Below are 9 crystals of space group P4/mmm. We calculated their bulk modulus and Debye temperature with PBEsol, using Quantum ESPRESSO.

<table>
<tr><th>crystal</th><th>bulk modulus (GPa)</th><th>elastic Debye temperature (K)</th></tr>
<tr><td>K2CuBr4</td><td>13.36</td><td>152</td></tr>
<tr><td>K4TeSe</td><td>16.21</td><td>171</td></tr>
<tr><td>Sr2CaAsBr3</td><td>34.07</td><td>242</td></tr>
<tr><td>Ba2SeO</td><td>48.93</td><td>248</td></tr>
<tr><td>Sr2SeS</td><td>49.03</td><td>297</td></tr>
<tr><td>GeSnTe2</td><td>52.03</td><td>255</td></tr>
<tr><td>CoNiSi4</td><td>184.25</td><td>580</td></tr>
<tr><td>Ti2FeRe</td><td>223.51</td><td>438</td></tr>
<tr><td>AlCuIr2</td><td>258.65</td><td>377</td></tr>
</table>

Compare the Debye temperature and bulk modulus columns. Mostly, where the Debye temperature is higher, the bulk modulus is higher too. The trend is not strict. For CoNiSi4 the Debye temperature is 580 K, for AlCuIr2 it is 377 K. So CoNiSi4 has the higher Debye temperature. But the bulk modulus of CoNiSi4 (184.25 GPa) is lower than that of AlCuIr2 (258.65 GPa). Group the crystals by whether they contain selenium. The 3 that do have a mean bulk modulus of 38.06 GPa. Those that do not have a mean of 127.64 GPa.